The table lists the density of states near the Fermi level and outward shift of the neighbours of 7 tungsten vacancies in crystals that contain germanium, calculated with PBEsol in the unnamed plane-wave code.

```
crystal   crystal structure                                               defect  DOS within 0.4 eV of the Fermi level (states/eV per atom)  mean outward shift of neighbours (Å)
W4Si7Ge                Amm2  W vacancy (next to 3 Ge and 7 Si), cell of 35 atoms                                                      0.143                                 -0.04
WSiGe                    Cm  W vacancy (next to 8 Ge and 2 Si), cell of 35 atoms                                                      0.193                                 -0.05
WGe2                 I4/mmm                          W vacancy, cell of 47 atoms                                                      0.225                                 -0.05
W2Si3Ge                Cmmm          W vacancy (next to 10 Si), cell of 23 atoms                                                      0.234                                 -0.06
W4Si5Ge3               Amm2  W vacancy (next to 6 Ge and 4 Si), cell of 23 atoms                                                      0.241                                 -0.04
NbWSi3Ge                 Pm  W vacancy (next to 4 Ge and 6 Si), cell of 23 atoms                                                      0.396                                 -0.02
W5Ge3              P6_3/mcm            W vacancy (8-fold site), cell of 31 atoms                                                      0.654                                 -0.16
```

At 0.654 states/eV per atom, the density of states near the Fermi level of the W vacancy in W5Ge3 is the highest in the set, and at 0.143 states/eV per atom, that of the W vacancy in W4Si7Ge is the lowest. The outward shift of the neighbours does not follow the density of states near the Fermi level in any clear way here.